The gap between filled and empty levels and maximum atomic spin moment were calculated for 7 point defects in crystals that contain zinc. The method is HISS. The program is the unnamed code. Before these calculations, the structures were relaxed with r2SCAN.

```
crystal	crystal structure	defect	gap between filled and empty levels (eV)	max. spin moment of an atom (μB)
ZnSe	zinc blende	close pair of Fe dopants, cell of 54 atoms	2.80	3.589
ZnMoO4	–	B-doped, sheet, cell of 36 atoms	2.13	0.531
Cu2ZnSnS4	I-4	W-doped, cell of 32 atoms	1.56	1.251
Cu2ZnSnSe4	I-42m	Mo-doped, cell of 40 atoms	1.40	1.636
Zn2Cd2SeS3	R3m	Cd vacancy (site 1 of 2), cell of 31 atoms	0.00	0.392
ZnGeO3	Pnma	In-doped, cell of 40 atoms	0.00	0.209
Ba3ZnN2O	P4/mmm	Ge-doped, cell of 28 atoms	0.00	0.207
```

- The largest value of the maximum atomic spin moment is 3.589 μB, for ZnSe (close pair of Fe dopants). The smallest is 0.207 μB, for Ge-doped Ba3ZnN2O.
- The gap between filled and empty levels and the maximum atomic spin moment tend to rise together. A larger gap between filled and empty levels mostly goes with a larger maximum atomic spin moment.
- One exception is B-doped ZnMoO4. It has a larger gap between filled and empty levels than Mo-doped Cu2ZnSnSe4 (2.13 eV against 1.40 eV), but a smaller maximum atomic spin moment (0.531 μB against 1.636 μB).
- The mean maximum atomic spin moment is 0.316 μB for the crystals that contain oxygen. There are 3 of them. The mean for all other crystals is 1.717 μB.